Record of distance to the site's neighbours and change in volume per atom for point defects in crystals that contain antimony

For 7 point defects in crystals that contain antimony, the distance to the site's neighbours and change in volume per atom were calculated with r2SCAN using VASP. The results are tabulated below.

```
crystal     crystal structure                      defect  mean distance to neighbours (Å)  change in volume (%)
KNi2Sb2P2                Immm                    12.5% Al                           2.3674                  2.05
AlGa3SbAs3                 Pm  Cd-doped, cell of 32 atoms                           2.6458                  1.01
RuSb2                    Pnnm                      25% Sn                           2.9046                  0.68
AlInSbP                   R3m  Sn-doped, cell of 28 atoms                           2.6612                  0.04
Pt7Sb                   Fm-3m                    12.5% In                           2.8229                 -0.11
In3SbP2                  P3m1  Se-doped, cell of 24 atoms                           2.7578                 -0.53
Al3BiSbAs                P3m1  Zn-doped, cell of 24 atoms                           2.5716                 -0.75
```

No clear tendency linked the distance to the site's neighbours to the change in volume per atom among these crystals. The change in volume per atom ranged from -0.75 % for Zn-doped Al3BiSbAs up to 2.05 % for KNi2Sb2P2 with 12.5% Al.